### A table of volume per atom and density for crystals that contain gallium

The following table collects volume per atom and density for 16 crystals that contain gallium. These are calculated values, obtained with SCAN using VASP 6.6.1. The column with the mean atomic mass is not calculated. Its values follow from the formula of each crystal. Calculations of this kind do not tell us whether all of these crystals can actually be made, and some of them exist only on paper.

| crystal | structure | volume per atom (Å³) | mean atomic mass (u) | density (g/cm³) |
|---|---|---|---|---|
| GaH2F | P4/mmm | 11.149 | 22.7 | 3.4 |
| ScGaN2 | R-3m | 10.374 | 35.7 | 5.7 |
| Al3Ga2InP2N4 | Cm | 14.357 | 37.8 | 4.4 |
| Ga4PN3 | P-43m | 13.392 | 44.0 | 5.5 |
| ScGa3C | Pm-3m | 16.147 | 53.2 | 5.5 |
| GaAl3As4 | P-43m | 22.803 | 56.3 | 4.1 |
| Al3Ga4As6P | R3m | 22.400 | 60.0 | 4.4 |
| GaInS2 | P4/mmm | 20.116 | 62.2 | 5.1 |
| GaIn3P4 | Pm | 24.102 | 67.3 | 4.6 |
| TiNbGa2 | Pmmm | 15.796 | 70.1 | 7.4 |
| AlGa2SbAs2 | P3m1 | 24.935 | 73.0 | 4.9 |
| AlGa2In3As6 | P31m | 25.465 | 80.0 | 5.2 |
| GaInAs2 | P3m1 | 25.485 | 83.6 | 5.4 |
| Ga2SbAs | Pmn2_1 | 25.602 | 84.0 | 5.5 |
| KGaIn2 | F-43m | 25.926 | 84.6 | 5.4 |
| GaAu | P4/nmm | 17.043 | 133.3 | 13.0 |

If we compare the volume per atom with the mean atomic mass, we see a general tendency for a larger volume per atom to come with a higher mean atomic mass. The tendency is not without exceptions. Compare AlGa2SbAs2 with GaAu: the volume per atom of AlGa2SbAs2, 24.935 Å³, is larger than the 17.043 Å³ of GaAu, and yet the mean atomic mass of AlGa2SbAs2, 73.0 u, is lower than that of GaAu, 133.3 u. On average, the volume per atom is 12.708 Å³ for the 3 crystals that contain nitrogen and 21.305 Å³ for the rest.